For 11 crystals that contain antimony, the table lists minimum direct gap and effective hole mass. These are calculated values, obtained with r2SCAN in GPAW 26.7.0. The mean atomic mass follows from the formula alone and needs no calculation of this kind.

```
crystal                minimum direct gap (eV)  mean atomic mass (u)  hole mass (mₑ)
Na3SbO4 (P-43n)                            3.0                    32             3.2
BSb (zinc blende)                          3.0                    66             0.2
K3Sb2Cl9 (P321)                            2.9                    49             0.8
CsKAgSbCl6 (F-43m)                         2.7                    61             0.4
K2AgSbBr6 (Fm-3m)                          2.2                    79             0.3
B3Sb2As (Imm2)                             1.5                    58             0.2
Ca2Mg4Bi3Sb (P3m1)                         1.5                    93             0.2
CsNa2Sb (Heusler)                          1.4                    75             0.3
ScPtSb (half-Heusler)                      1.1                   121             0.2
LiSbS2 (P3m1)                              1.1                    48             0.2
AlGa3SbAs3 (Cm)                            0.9                    73             0.1
```

Broadly, the larger the effective hole mass, the larger the minimum direct gap, though the rule is not strict. K2AgSbBr6 has a larger effective hole mass than BSb (0.3 mₑ against 0.2 mₑ), but its minimum direct gap, 2.2 eV, is smaller than that of BSb, 3.0 eV.